Scandium-doped crystals: change in volume per atom, density of states near the Fermi level and substitution energy

The values of change in volume per atom, density of states near the Fermi level and substitution energy in the table come from PBEsol calculations in VASP on 8 scandium-doped crystals.

```
crystal  crystal structure                      defect  change in volume (%)  DOS within 0.4 eV of the Fermi level (states/eV per atom)  substitution energy (eV)
Y2Mg                   R32  Sc-doped, cell of 24 atoms                  -1.2                                                      1.303                      0.06
HfIr3           Cu3Au type  Sc-doped, cell of 32 atoms                  -0.2                                                      0.764                      0.87
ZrRuAs               P-62m  Sc-doped, cell of 27 atoms                  -0.2                                                      0.534                     -0.22
HfC              rock salt  Sc-doped, cell of 32 atoms                   0.0                                                      0.152                      1.15
Hf                     hcp  Sc-doped, cell of 36 atoms                   0.1                                                      0.870                     -0.11
NbCu             NiAs type  Sc-doped, cell of 32 atoms                   0.7                                                      0.873                     -1.06
Ti3WSi4               Pmm2  Sc-doped, cell of 32 atoms                   1.2                                                      0.577                      0.50
TiAl               WC type  Sc-doped, cell of 36 atoms                   1.2                                                      1.091                      0.29
```

Sorting by the density of states near the Fermi level leaves the change in volume per atom without any clear pattern.